Point defects in crystals that contain boron: maximum atomic spin moment and density of states near the Fermi level

The maximum atomic spin moment and density of states near the Fermi level of 10 point defects in crystals that contain boron are collected here. Each value is the result of a calculation with PBEsol in VASP.

```json
[
  {"crystal": "Co3NiB2", "crystal structure": "Cmmm", "defect": "Cu-doped, cell of 36 atoms", "max. spin moment of an atom (μB)": 1.01, "DOS within 0.4 eV of the Fermi level (states/eV per atom)": 1.0},
  {"crystal": "MnFe2NiB2", "crystal structure": "Fmm2", "defect": "Co-doped, cell of 36 atoms", "max. spin moment of an atom (μB)": 2.14, "DOS within 0.4 eV of the Fermi level (states/eV per atom)": 0.8},
  {"crystal": "Fe3NiB4", "crystal structure": "Pm", "defect": "12.5% C", "max. spin moment of an atom (μB)": 0.92, "DOS within 0.4 eV of the Fermi level (states/eV per atom)": 0.7},
  {"crystal": "CrB2", "crystal structure": "P6/mmm", "defect": "Cr vacancy, cell of 23 atoms", "max. spin moment of an atom (μB)": 0.74, "DOS within 0.4 eV of the Fermi level (states/eV per atom)": 0.6},
  {"crystal": "W2B", "crystal structure": "I4/mcm", "defect": "25% Mn", "max. spin moment of an atom (μB)": 1.48, "DOS within 0.4 eV of the Fermi level (states/eV per atom)": 0.6},
  {"crystal": "FeCoB2", "crystal structure": "I-4m2", "defect": "25% Cu", "max. spin moment of an atom (μB)": 1.19, "DOS within 0.4 eV of the Fermi level (states/eV per atom)": 0.5},
  {"crystal": "Fe2MoB4", "crystal structure": "Immm", "defect": "W-doped, cell of 35 atoms", "max. spin moment of an atom (μB)": 0.70, "DOS within 0.4 eV of the Fermi level (states/eV per atom)": 0.5},
  {"crystal": "FeNiB2", "crystal structure": "Amm2", "defect": "B vacancy (site 1 of 2), cell of 23 atoms", "max. spin moment of an atom (μB)": 0.74, "DOS within 0.4 eV of the Fermi level (states/eV per atom)": 0.5},
  {"crystal": "VBO3", "crystal structure": "R-3c", "defect": "Hf-doped, cell of 40 atoms", "max. spin moment of an atom (μB)": 2.05, "DOS within 0.4 eV of the Fermi level (states/eV per atom)": 0.4},
  {"crystal": "Mg2MnB6", "crystal structure": "C2/m", "defect": "Mg vacancy, cell of 26 atoms", "max. spin moment of an atom (μB)": 2.26, "DOS within 0.4 eV of the Fermi level (states/eV per atom)": 0.4}
]
```

No clear trend links the densities of states near the Fermi level to the maximum atomic spin moments in these data. At one end of the maximum atomic spin moment column stands the Mg vacancy in Mg2MnB6 with 2.26 μB. At the other end stands W-doped Fe2MoB4 with 0.70 μB.